For 9 crystals that contain iodine, volume per atom and density were computed with the unnamed code at the r2SCAN level and are collected below.

```
crystal             volume per atom (Å³)  density (g/cm³)
Hf2Sn2PI (P4mm)                   22.541              9.2
Cs2LiLaI6 (Fm-3m)                 45.906              4.2
Cs2AuBiI6 (P4/mmm)                45.123              5.3
MgZnIN (R3m)                      17.101              5.6
Cs3La3Si2I4 (Cc)                  45.500              4.2
CuAgI2 (P3m1)                     31.052              5.7
Cs2TiI5Br (I4mm)                  42.687              4.4
CsKICl (P4/mmm)                   47.303              2.9
Cs2InCuI6 (Fm-3m)                 39.766              5.0
```

The largest volume per atom in the table belongs to CsKICl (47.303 Å³), the smallest to MgZnIN (17.101 Å³). Crystals with a larger volume per atom tend to have a lower density. This does not hold for Hf2Sn2PI and MgZnIN: Hf2Sn2PI has the larger volume per atom (22.541 Å³ against 17.101 Å³), but its density is higher (9.2 g/cm³ against 5.6 g/cm³). Although Hf2Sn2PI has the larger volume per atom, it is the denser of the two. The reason is its higher mean atomic mass, 125 u against 58 u for MgZnIN, since density equals mean atomic mass over volume per atom. On average, volume per atom is 44.381 Å³ for the 6 crystals that contain caesium and 23.565 Å³ for the rest.